# Volume per atom, density and band gap of crystals that contain phosphorus

None of the values below were measured. The volume per atom, density and band gap of these 9 crystals that contain phosphorus were calculated with SOGGA in VASP. Unlike the other columns, the mean atomic mass needs no calculation, since the formula alone fixes it.

```
crystal       structure  volume per atom (Å³)  mean atomic mass (u)  density (g/cm³)  band gap (eV)
In2AsP           P4/mmm                  21.2                 83.88             6.58            0.0
Al3GaIn2P6         P3m1                  21.8                 47.18             3.60            1.1
CuAgSi4P6            Cm                  18.2                 39.13             3.57            0.0
BP          zinc blende                  11.5                 20.89             3.03            1.0
CdGeP2            I-42d                  21.9                 61.75             4.68            0.9
InP           rock salt                  20.0                 72.90             6.05            0.0
CdGeAsP      I2_12_12_1                  23.3                 72.73             5.19            0.4
Ga4As3P           P-43m                  21.8                 66.83             5.10            0.9
Ba2Ca2BiPS         I4mm                  32.2                 89.55             4.61            0.3
```

Looking at density alone, In2AsP leads with 6.58 g/cm³, and BP trails with 3.03 g/cm³. Where the density is higher, the mean atomic mass is mostly higher too. The tendency has exceptions, among them CdGeAsP and Ba2Ca2BiPS. Although the density of CdGeAsP is higher, at 5.19 g/cm³ against 4.61 g/cm³, its mean atomic mass is lower: 72.73 u against 89.55 u. Despite the heavier atoms of Ba2Ca2BiPS, its density falls below that of CdGeAsP. The reason is that each of its atoms takes up 32.2 Å³, compared with 23.3 Å³ for CdGeAsP. Split the table in two. The 3 crystals that contain arsenic average 5.62 g/cm³ in density, the remainder 4.26 g/cm³. With a density of 4.68 g/cm³ against 4.61 g/cm³, CdGeP2 and Ba2Ca2BiPS are close in that respect. Their mean atomic masses are not, at 61.75 u and 89.55 u.